# Substitution energy and density of states near the Fermi level of point defects in crystals that contain gallium

The table below gives the substitution energy and density of states near the Fermi level of 13 point defects in crystals that contain gallium, calculated with PBE in VASP.

```
crystal      crystal structure                                                              defect  substitution energy (eV)  DOS within 0.4 eV of the Fermi level (states/eV per atom)
GaCo                 CsCl type                                          Ru-doped, cell of 32 atoms                      1.41                                                       0.67
La3Ga2In3Tl                 P3                                          Ge-doped, cell of 27 atoms                     -0.31                                                       0.63
SrZrGa4Pd4                P4mm                                          Pt-doped, cell of 30 atoms                     -0.43                                                       0.59
HfNbGa4                   Pmmm                                           W-doped, cell of 36 atoms                      1.54                                                       0.48
GaNi                 CsCl type                                          In-doped, cell of 32 atoms                      0.81                                                       0.47
GaInPt            half-Heusler                                          Sn-doped, cell of 24 atoms                      0.09                                                       0.45
La3GaBr3                 Pm-3m                                          Cl-doped, cell of 28 atoms                     -0.37                                                       0.39
YGa5Co                  P4/mmm                                          Fe-doped, cell of 28 atoms                      0.35                                                       0.37
Sr2GaIn2Pb                P3m1                                          Au-doped, cell of 24 atoms                     -1.00                                                       0.36
Li4Ga2PdPt                 R3m                                          Ge-doped, cell of 32 atoms                      0.04                                                       0.33
Li2Ga4PtRh                R-3m  Sn-doped, +2% biaxial strain in the (0001) plane, cell of 32 atoms                      0.35                                                       0.32
BaGaCuP2                 I-4m2                                          Ge-doped, cell of 25 atoms                      1.10                                                       0.19
AlGa3As2N2                P3m1                                          Sn-doped, cell of 32 atoms                      2.00                                                       0.13
```

The density of states near the Fermi level and the substitution energy do not appear to be related in any consistent way here. Each defect is neutral, and the energies given correspond to exchange of atoms with the pure elements.